Results for crystals that contain nickel: density and volume per atom

For 7 crystals that contain nickel, the density and volume per atom come from calculations with BLYP in VASP 6.6.1. The table collects them. The calculations do not give the mean atomic mass. It is derived from the formula of each crystal. With BLYP, volumes tend to be slightly too large. This makes the densities slightly too low.

```
crystal	density (g/cm³)	volume per atom (Å³)	mean atomic mass (u)
NiO (rock salt)	6.32	9.81	37.35
Ni3Si (Cu3Au type)	7.47	11.34	51.04
AlNi (CsCl type)	5.70	12.49	42.84
NiSi2 (fluorite)	4.45	14.28	38.29
NiPdIrWMo (P3m1)	13.43	15.76	127.42
CaNi2 (cubic Laves)	5.36	16.25	52.49
NiSb (NiAs type)	7.89	19.00	90.23
```

In general, a higher mean atomic mass goes with a larger volume per atom. Compare Ni3Si with NiSi2. The mean atomic mass is 51.04 u for Ni3Si and 38.29 u for NiSi2. The volume per atom is 11.34 Å³ for Ni3Si and 14.28 Å³ for NiSi2, so it is smaller for the crystal with the higher mean atomic mass. The volume per atom ranges from 9.81 Å³ for NiO to 19.00 Å³ for NiSb.